**Transverse speed of sound and minimum direct gap of crystals that contain carbon**

All of the numbers in the following table come from calculations with PBEsol, run in VASP 6.6.1. They give the transverse speed of sound and minimum direct gap of 10 crystals that contain carbon.

| crystal | structure | transverse speed of sound (km/s) | minimum direct gap (eV) |
|---|---|---|---|
| KC | Immm | 2.1 | 3.22 |
| KC | I4_1/acd | 2.3 | 3.24 |
| Rb2MgC2O6 | R-3m | 2.6 | 4.15 |
| LaCN2F | Cmcm | 2.8 | 2.60 |
| Ge2PbC3 | P3m1 | 3.7 | 0.74 |
| LiC | I4_1/acd | 4.4 | 3.41 |
| TiSi2C3 | P6_3mc | 5.0 | 1.10 |
| TiSi3C4 | P-4m2 | 5.3 | 1.27 |
| CO2 | P4_32_12 | 6.5 | 6.65 |
| Be2C | antifluorite | 9.8 | 4.10 |

Knowing the transverse speed of sound of a crystal in this table does not tell us much about its minimum direct gap, since the two show no clear relation here. If we sort the table by transverse speed of sound, Be2C comes out on top with 9.8 km/s, and KC (Immm) sits at the bottom with 2.1 km/s.